For 9 films with (11-20) faces that contain phosphorus we calculated the band gap and ionisation energy with PBE in GPAW. The values are set out in the following table. Before these calculations, all structures had been relaxed using PBEsol.

\begin{tabular}{lrrrr}
\hline
crystal & crystal structure & film & band gap (eV) & ionisation energy (eV) \\
\hline
In3Sb2P(11-20) & P3m1 & 6.7 Å & 0.4 & 4.677 \\
Ga2SbP(11-20) & P3m1 & 8.1 Å & 1.1 & 4.818 \\
AlGaSbP(11-20) & P3m1 & 8.2 Å & 1.3 & 4.910 \\
Ga2In2Sb3P(11-20) & – & 9 Å, P at the surface & 1.1 & 4.968 \\
In2TlP3(11-20) & P3m1 & 6.3 Å & 0.7 & 5.056 \\
Cd2PI(11-20) & P3m1 & 6.5 Å & 1.5 & 5.305 \\
GaInP2(11-20) & R3m & 4.0 Å & 1.9 & 5.515 \\
Al2GaInP4(11-20) & P3m1 & 7.8 Å & 1.9 & 5.545 \\
Al2GaP3(11-20) & P3m1 & 7.7 Å & 1.3 & 5.656 \\
\hline
\end{tabular}

Crystals whose ionisation energy is higher mostly show a larger band gap as well. In2TlP3(11-20) and AlGaSbP(11-20) are an exception: the ionisation energy of In2TlP3(11-20) is higher (5.056 eV against 4.910 eV), but its band gap of 0.7 eV is smaller than that of AlGaSbP(11-20) (1.3 eV). Splitting the table, the 6 crystals that contain gallium give a mean band gap of 1.4 eV and the others 0.9 eV.